For this numerical experiment the maximum shift of a host atom and outward shift of the neighbours of 9 point defects in crystals that contain selenium were calculated with SevenNet-0+D3(BJ), using SevenNet, and the results are collected in the following table.

| crystal | crystal structure | defect | max. shift of a host atom (Å) | mean outward shift of neighbours (Å) |
|---|---|---|---|---|
| LiAlSe2 | R-3m | Al vacancy, cell of 27 atoms | 0.153 | 0.148 |
| GeSnSe3S | P3m1 | Sn-on-Ge antisite, cell of 24 atoms | 0.116 | 0.099 |
| WMoTe2Se2 | P3m1 | Te-on-Se antisite (next to 3 Mo), cell of 24 atoms | 0.075 | 0.075 |
| WMo3SeS7 | P3m1 | S-on-W antisite, cell of 48 atoms | 0.216 | 0.066 |
| In2SeS | P-3m1 | S-on-Se antisite, −1.5% biaxial strain in the (0001) plane, cell of 32 atoms | 0.039 | -0.035 |
| Zr2Sn2Se3S5 | Cm | Se-on-Sn antisite (next to 4 S and 2 Se), cell of 24 atoms | 0.066 | -0.055 |
| Ca3SnSe4 | Pmmm | Ca-on-Sn antisite, cell of 32 atoms | 0.065 | -0.061 |
| Ga4Se3S | P3m1 | Ga vacancy (site 1 of 4), cell of 31 atoms | 1.349 | -0.369 |
| MgCd4Te2Se3 | Cm | Se vacancy (next to 4 Cd), cell of 29 atoms | 1.211 | -0.503 |

Of all the crystals listed, the Ga vacancy in Ga4Se3S shows the largest maximum shift of a host atom (1.349 Å) and the S-on-Se antisite in In2SeS the smallest (0.039 Å). The values of maximum shift of a host atom give no useful indication of the outward shift of the neighbours within this set of crystals.